# Results for crystals of space group Fm-3m: elastic constant C11 and longitudinal speed of sound

Below are elastic constant C11 and longitudinal speed of sound for 14 crystals of space group Fm-3m. All numbers come from our own SevenNet-0 calculations in SevenNet 0.13.0.

| crystal | C11 (GPa) | longitudinal speed of sound (km/s) |
|---|---|---|
| Cs2LiLaI6 | 19.9 | 2.171 |
| RbNa2BiI6 | 41.6 | 2.961 |
| K2LiAlF6 | 67.4 | 5.315 |
| La2VCuS6 | 117.2 | 4.766 |
| Ca6ZrO8 | 169.8 | 7.192 |
| Ca6SnO8 | 171.0 | 6.942 |
| Sr2TiMnO6 | 232.3 | 6.741 |
| ScPb2SbO6 | 257.2 | 5.466 |
| BaSrNb2O6 | 304.4 | 6.653 |
| CaV2O6 | 364.7 | 9.087 |
| CaSb2O6 | 364.7 | 7.610 |
| HfNbIr6 | 381.1 | 4.419 |
| CaNb2O6 | 413.2 | 8.585 |
| CaTa2O6 | 452.5 | 7.195 |

For the longitudinal speed of sound, CaV2O6 leads the table with 9.087 km/s, and Cs2LiLaI6 comes last with 2.171 km/s. The elastic constant C11 and the longitudinal speed of sound tend to rise together here: a higher elastic constant C11 usually comes with a higher longitudinal speed of sound. Compare HfNbIr6 with Ca6ZrO8: the elastic constant C11 of HfNbIr6 is higher (381.1 GPa against 169.8 GPa), and still its longitudinal speed of sound is lower, at 4.419 km/s against 7.192 km/s. Mean longitudinal speed of sound: 7.275 km/s for the 9 crystals that contain oxygen, 3.926 km/s for all others.

Whether each of these crystals can actually be made does not follow from the calculations, and some are known only on paper.